These 11 crystals that contain mercury are listed with their maximum zone-centre phonon frequency without LO shift, mean nearest-neighbour distance and band gap, which we calculated with rev-vdW-DF2 in VASP.

```
crystal    structure  max. phonon at Γ, no LO shift (cm⁻¹)  mean nearest-neighbour distance (Å)  band gap (eV)
HgO             Pnma                                549.99                               2.0730          1.033
ZnHgS2         P-3m1                                249.01                               2.4404          0.439
MgHgS2           R3m                                345.28                               2.5119          0.235
HgSe          P3_221                                204.06                               2.5724          0.589
ZnHgSe2        P-3m1                                182.79                               2.5785          0.251
Hg2ICl          I4mm                                228.64                               2.5997          1.449
HgBr2       P4_2/nmc                                160.65                               2.6744          1.142
Hg2SeS          Amm2                                197.07                               2.6944          0.000
HgCl2           R-3m                                210.13                               2.7084          1.836
HgGeSe          P3m1                                180.17                               2.7806          0.000
HgTe     zinc blende                                103.67                               2.8558          0.000
```

Looking at maximum zone-centre phonon frequency without LO shift, the range runs from 103.67 cm⁻¹ for HgTe up to 549.99 cm⁻¹ for HgO. As the maximum zone-centre phonon frequency without LO shift goes up, the mean nearest-neighbour distance mostly goes down. HgCl2 breaks this: its maximum zone-centre phonon frequency without LO shift is higher than that of ZnHgSe2, 210.13 cm⁻¹ against 182.79 cm⁻¹, yet its mean nearest-neighbour distance is larger, 2.7084 Å against 2.5785 Å.